Below are volume per atom and density for 13 crystals that contain copper. These are calculated values, obtained with RPBE in SIESTA.

| crystal | structure | volume per atom (Å³) | density (g/cm³) |
|---|---|---|---|
| CuAu4 | R-3m | 17.681 | 15.99 |
| CuAg3Au8 | C222 | 19.474 | 13.95 |
| Nb4Cu3Ir | P4/mmm | 15.689 | 9.98 |
| CuAg2Sn | P3m1 | 19.590 | 8.43 |
| Al5NiCuPt2 | P3m1 | 17.139 | 6.97 |
| SrScCu10 | P6/mmm | 15.848 | 6.71 |
| Al2Cu3 | C2/m | 13.307 | 6.10 |
| CuO | P4_2/mmc | 11.720 | 5.63 |
| Al2Cu | P-3m1 | 14.891 | 4.37 |
| CuSeO4 | Cmcm | 13.187 | 4.33 |
| MnCu2SnS4 | I-4 | 21.886 | 4.07 |
| Rb4CuAsBr3 | P-6m2 | 46.330 | 2.87 |
| Rb4CuSbBr3 | P-6m2 | 50.115 | 2.82 |

The largest volume per atom is found for Rb4CuSbBr3, with 50.115 Å³. The smallest is found for CuO, with 11.720 Å³. We find no clear trend of the volume per atom with the density in this set. Density is the mean atomic mass divided by the volume per atom. With mass in u and volume in Å³, multiply by 1.6605 to get g/cm³.